A comparison of formation energy, density, mean nearest-neighbour distance and minimum direct gap in crystals that contain mercury

The 9 crystals that contain mercury considered here were each calculated with LDA, using SIESTA, and their formation energy, density, mean nearest-neighbour distance and minimum direct gap are collected in the table.

| crystal | formation energy (eV/atom) | density (g/cm³) | mean nearest-neighbour distance (Å) | minimum direct gap (eV) |
|---|---|---|---|---|
| HgSO4 (F-43m) | -1.0430 | 3.370 | 1.59 | 2.42 |
| Mg3HgO4 (Cm) | -2.4493 | 5.449 | 1.99 | 0.68 |
| MgZn3HgS5 (R3m) | -0.8240 | 4.630 | 2.35 | 1.07 |
| MgZnHgS3 (P3m1) | -0.9011 | 4.872 | 2.39 | 1.00 |
| Ga2HgSe4 (I-4) | -0.5049 | 6.263 | 2.46 | 0.91 |
| Zn2Hg3Pb3Se8 (Cmm2) | -0.2877 | 6.870 | 2.58 | 0.84 |
| Mg7HgTe2Se6 (Amm2) | -1.0133 | 4.144 | 2.58 | 1.61 |
| MgHgTeSe (Pmm2) | -0.5758 | 5.911 | 2.65 | 0.58 |
| ZnHg2PbTe4 (R3m) | -0.1122 | 7.095 | 2.78 | 0.52 |

For most pairs of crystals in the table, the one with the higher formation energy also has the higher density. One departure from the trend concerns MgZn3HgS5 and Mg3HgO4. With -0.8240 eV/atom against -2.4493 eV/atom, MgZn3HgS5 has the higher formation energy, but its density (4.630 g/cm³) is lower than that of Mg3HgO4 (5.449 g/cm³). The formation energy ranges from -2.4493 eV/atom for Mg3HgO4 to -0.1122 eV/atom for ZnHg2PbTe4. The 5 crystals that contain magnesium have a mean formation energy of -1.1527 eV/atom, compared with -0.4869 eV/atom for the remaining ones.

With LDA, volumes are usually somewhat smaller than measured, which makes the densities slightly too high.